For 8 crystals of space group P3m1 that contain tellurium, the longitudinal speed of sound and elastic constant C44 were computed with LDA in CP2K 2026.2. The table shows them. The mean atomic mass in the table is not a calculated result. It follows from the formula.

```json
[
  {"crystal": "Zn4TeSe3", "longitudinal speed of sound (km/s)": 4.3, "C44 (GPa)": 24, "mean atomic mass (u)": 78},
  {"crystal": "Zn2TeSe", "longitudinal speed of sound (km/s)": 4.1, "C44 (GPa)": 23, "mean atomic mass (u)": 84},
  {"crystal": "ZnCdTeSe", "longitudinal speed of sound (km/s)": 3.8, "C44 (GPa)": 16, "mean atomic mass (u)": 96},
  {"crystal": "Ge2SnTe3", "longitudinal speed of sound (km/s)": 3.6, "C44 (GPa)": 40, "mean atomic mass (u)": 108},
  {"crystal": "Cd2TeSe", "longitudinal speed of sound (km/s)": 3.4, "C44 (GPa)": 12, "mean atomic mass (u)": 108},
  {"crystal": "CdHgTeS", "longitudinal speed of sound (km/s)": 3.2, "C44 (GPa)": 12, "mean atomic mass (u)": 118},
  {"crystal": "CdHg2Te2S", "longitudinal speed of sound (km/s)": 3.1, "C44 (GPa)": 12, "mean atomic mass (u)": 133},
  {"crystal": "HgCdTe2", "longitudinal speed of sound (km/s)": 3.0, "C44 (GPa)": 12, "mean atomic mass (u)": 142}
]
```

On the whole, the longitudinal speed of sound is higher where the elastic constant C44 is higher. An exception is Ge2SnTe3: its elastic constant C44 is higher than that of Zn2TeSe (40 GPa against 23 GPa), yet its longitudinal speed of sound is lower (3.6 km/s against 4.1 km/s).